This table collects calculated band gap, electronic permittivity and static permittivity for 8 crystals of three elements, obtained with PBEsol as implemented in VASP 6.6.1.

```
crystal           band gap (eV)  electronic relative permittivity  static relative permittivity
Ca3WO6 (R-3)              3.364                               4.0                         13.79
TiSi3O8 (C2/m)            1.705                               4.6                         24.43
ScInN2 (I-42d)            1.850                               6.8                         12.26
LiInSe2 (Pna2_1)          1.653                               6.0                          8.79
VCu3Se4 (P-43m)           0.821                               8.8                          9.24
Li2CO3 (C2/c)             5.014                               2.5                          5.45
CsRb3F4 (Pm-3m)           5.156                               2.2                          8.19
Al4InN5 (R-3m)            2.854                               6.0                         22.56
```

The band gap ranges from 0.821 eV for VCu3Se4 to 5.156 eV for CsRb3F4. In general, a higher electronic permittivity goes with a smaller band gap in this table, though not in every case. Compared with LiInSe2, ScInN2 has the higher electronic permittivity (6.8 against 6.0), but its band gap, 1.850 eV, is larger than the 1.653 eV of LiInSe2.